Calculated with PBEsol in the unnamed code: elastic constant C44 and volume per atom of 13 crystals of three elements. The mean atomic mass is not a calculated result. It follows from the formula.

```
crystal      structure  mean atomic mass (u)  C44 (GPa)  volume per atom (Å³)
LaPtBi    half-Heusler                180.99      30.09                26.968
CaPt6B2         P6/mmm                136.91      13.02                16.071
TaCo2Ir         P4/mmm                122.76     207.83                12.688
W3P2C              R32                104.25     198.25                12.967
Ta4NbN5          P-6m2                 88.67     251.27                10.635
Nb3Co2Cu        P4/mmm                 76.69      99.79                13.905
WPbO4           I4_1/a                 75.84      23.68                14.813
Al3SbAs2         I-4m2                 58.76      44.71                24.835
LiInS2           I-42d                 46.47      25.12                22.405
Ti2GaC            R-3m                 44.37      87.12                13.317
Mn2Sb2O7         Fd-3m                 42.31      85.58                11.182
TiNbB4          P6/mmm                 30.67     264.55                 8.723
Ca2Cr2O5        P4/mmm                 29.35      42.13                11.410
```

The table shows a tendency: a larger volume per atom goes mostly with a lower elastic constant C44. The tendency does not always hold. For Nb3Co2Cu, the volume per atom is larger than for Ca2Cr2O5 (13.905 Å³ against 11.410 Å³), and still its elastic constant C44 is higher (99.79 GPa against 42.13 GPa).

264.55 GPa for TiNbB4 is the highest elastic constant C44 listed. The lowest is 13.02 GPa, for CaPt6B2. Mean elastic constant C44: 205.20 GPa for the 3 crystals that contain niobium, 75.75 GPa for the others.